For 7 crystals of space group R-3m that contain phosphorus, the volume per atom, elastic constant C12 and elastic constant C13 were calculated with SevenNet-l3i5 using SevenNet 0.13.0, and the results are collected below.

| crystal | volume per atom (Å³) | C12 (GPa) | C13 (GPa) |
|---|---|---|---|
| Al2AsP | 17.3 | 58.04 | 72.89 |
| InP | 27.1 | 35.11 | 19.99 |
| Al2BiP | 21.4 | 46.47 | 50.32 |
| Ta2BP | 14.2 | 118.70 | 173.68 |
| SrHfP2 | 22.9 | 48.68 | 60.13 |
| In2SbP | 25.0 | 43.54 | 51.05 |
| NaTaP2 | 19.2 | 45.06 | 54.00 |

In most cases, the higher the elastic constant C12, the smaller the volume per atom. The trend does not hold for SrHfP2 and NaTaP2, among others: SrHfP2 has the higher elastic constant C12 of the two (48.68 GPa against 45.06 GPa) but a larger volume per atom (22.9 Å³ against 19.2 Å³). Ta2BP sits at the bottom of the volume per atom range with 14.2 Å³, and InP at the top with 27.1 Å³.